Here are transverse speed of sound, elastic constant C33 and elastic constant C13 of 11 crystals of space group R-3m. Every number comes from a SevenNet-0 calculation in SevenNet.

| crystal | transverse speed of sound (km/s) | C33 (GPa) | C13 (GPa) |
|---|---|---|---|
| RbKSn2O3 | 1.76 | 27 | −0.18 |
| NaYF4 | 2.81 | 60 | 24.26 |
| BaPbF6 | 1.47 | 86 | 26.49 |
| Ge2SeS | 2.57 | 76 | 47.28 |
| ScAgF4 | 1.68 | 95 | 52.35 |
| Zn2SeS | 2.30 | 139 | 53.08 |
| NaCu3O2 | 0.87 | 70 | 61.82 |
| Zr3HfO8 | 3.67 | 315 | 185.30 |
| Hf3V2N5 | 2.50 | 364 | 198.71 |
| Ti4CrN5 | 3.92 | 378 | 213.36 |
| Zr2Hf3N5 | 2.95 | 363 | 223.16 |

Elastic constant C33 ranges from 27 GPa for RbKSn2O3 to 378 GPa for Ti4CrN5. As a rule, elastic constant C33 and elastic constant C13 go up together here: a higher elastic constant C33 mostly comes with a higher elastic constant C13. BaPbF6 and NaCu3O2 do not fit the tendency. The elastic constant C33 of BaPbF6 is higher (86 GPa against 70 GPa), while its elastic constant C13 is lower (26.49 GPa against 61.82 GPa).